# Table of distance to the site's neighbours, maximum gap near the Fermi level and maximum atomic spin moment for point defects in crystals that contain magnesium

The table below holds the distance to the site's neighbours, maximum gap near the Fermi level and maximum atomic spin moment for 9 point defects in crystals that contain magnesium. All values are computed with r2SCAN in the unnamed plane-wave code.

| crystal | crystal structure | defect | mean distance to neighbours (Å) | max. gap near the Fermi level (eV) | max. spin moment of an atom (μB) |
|---|---|---|---|---|---|
| Mg3BN3 | P4/mmm | C-doped, cell of 56 atoms | 2.179 | 0.2 | 0.418 |
| MgMnCr4Se8 | F-43m | Cd-doped, cell of 28 atoms | 2.752 | 0.4 | 4.330 |
| Mg2GaCuSe4 | I-42m | I-doped, cell of 40 atoms | 2.846 | 1.0 | 0.238 |
| Mg2ZnO3 | P-3m1 | Cu-doped, cell of 36 atoms | 2.051 | 1.0 | 0.676 |
| MgVO3 | Cmcm | S-doped, cell of 40 atoms | 2.052 | 1.3 | 0.950 |
| MgO2 | Pa-3 | 12.5% B | 1.313 | 1.3 | 0.133 |
| MgMoO4 | C2/m | P-doped, cell of 48 atoms | 2.230 | 1.5 | 0.403 |
| MgZnSe2 | P3m1 | Cu-doped, cell of 36 atoms | 2.450 | 1.9 | 0.348 |
| Mg2TiO4 | spinel | 3.12% Cl | 2.385 | 3.5 | 0.405 |

The distance to the site's neighbours is largest for I-doped Mg2GaCuSe4, at 2.846 Å, and smallest for MgO2 with 12.5% B, at 1.313 Å. In this table I see no clear relation between the maximum atomic spin moment and the distance to the site's neighbours. For the 3 crystals that contain selenium, the distance to the site's neighbours averages 2.683 Å, against 2.035 Å for the remaining ones.